Calculated effective electron mass and band gap of crystals of four elements

Calculations with EV93 in VASP provided the effective electron mass and band gap of 9 crystals of four elements, which are summarized in the table below. These calculations start from structures that had previously been relaxed with HSE06. Only the mean atomic mass is not a calculated quantity here. It is fixed by the formula.

<table>
<tr><th>crystal</th><th>electron mass (mₑ)</th><th>band gap (eV)</th><th>mean atomic mass (u)</th></tr>
<tr><td>AlGaAg2S4 (P222_1)</td><td>0.254</td><td>2.1</td><td>55.1</td></tr>
<tr><td>Ca2SiGeO6 (Fm-3m)</td><td>0.304</td><td>2.5</td><td>27.7</td></tr>
<tr><td>ZnIn4As4S (R3m)</td><td>0.044</td><td>0.4</td><td>85.6</td></tr>
<tr><td>Y2CdSiO6 (R-3)</td><td>0.501</td><td>4.0</td><td>41.4</td></tr>
<tr><td>AlGaAg2S4 (I-4)</td><td>0.249</td><td>2.1</td><td>55.1</td></tr>
<tr><td>ZnGa4As4S (R3m)</td><td>0.081</td><td>1.1</td><td>67.6</td></tr>
<tr><td>In2CdSiO6 (R-3)</td><td>0.235</td><td>1.7</td><td>46.6</td></tr>
<tr><td>Lu2CdSiO6 (R-3)</td><td>0.408</td><td>3.6</td><td>58.6</td></tr>
<tr><td>Mg2InCuS4 (I-42m)</td><td>0.273</td><td>1.6</td><td>44.4</td></tr>
</table>

There is a general tendency for the effective electron mass to be larger in crystals whose band gap is larger. Not every pair follows the rule. For AlGaAg2S4 (I-4) the band gap is 2.1 eV and for Mg2InCuS4 it is 1.6 eV, yet the effective electron mass of AlGaAg2S4 (I-4) (0.249 mₑ) is smaller than that of Mg2InCuS4 (0.273 mₑ). The 5 crystals that contain sulfur have a mean band gap of 1.5 eV, the others one of 3.0 eV. At the upper end of the band gap column stands Y2CdSiO6 with 4.0 eV. At the lower end stands ZnIn4As4S with 0.4 eV.